### Elastic constant C44, elastic constant C13, elastic constant C11 and volume per atom in a set of crystals that contain tin

The elastic constant C44, elastic constant C13, elastic constant C11 and volume per atom tabulated here were calculated for 7 crystals that contain tin. The calculations used MACE-MPA-0 and were run in MACE 0.3.16.

| crystal | structure | C44 (GPa) | C13 (GPa) | C11 (GPa) | volume per atom (Å³) |
|---|---|---|---|---|---|
| Co4GeSn | P-6m2 | 21.52 | 98.0 | 273.6 | 12.709 |
| Mg2SiSnN4 | I-4 | 113.88 | 117.2 | 195.5 | 12.613 |
| BaAl2SnO6 | P4/mmm | 28.56 | 112.8 | 193.7 | 11.343 |
| Ge9Sn | R3m | 31.01 | 39.2 | 120.2 | 24.476 |
| Si12SnC3 | P3m1 | 29.95 | 56.3 | 122.3 | 17.128 |
| In3Pd8Sn | P-6m2 | 13.23 | 64.4 | 178.8 | 17.293 |
| CoPtSn4 | P4/mmm | 23.72 | 60.8 | 123.1 | 21.596 |

There is a general tendency for the elastic constant C13 to be lower where the volume per atom is larger, although the pattern is not strict. One departure from the trend involves Mg2SiSnN4 and BaAl2SnO6. The volume per atom is 12.613 Å³ for Mg2SiSnN4 and 11.343 Å³ for BaAl2SnO6, whereas the elastic constant C13 is 117.2 GPa and 112.8 GPa respectively, so the elastic constant C13 of Mg2SiSnN4 is higher despite its larger volume per atom.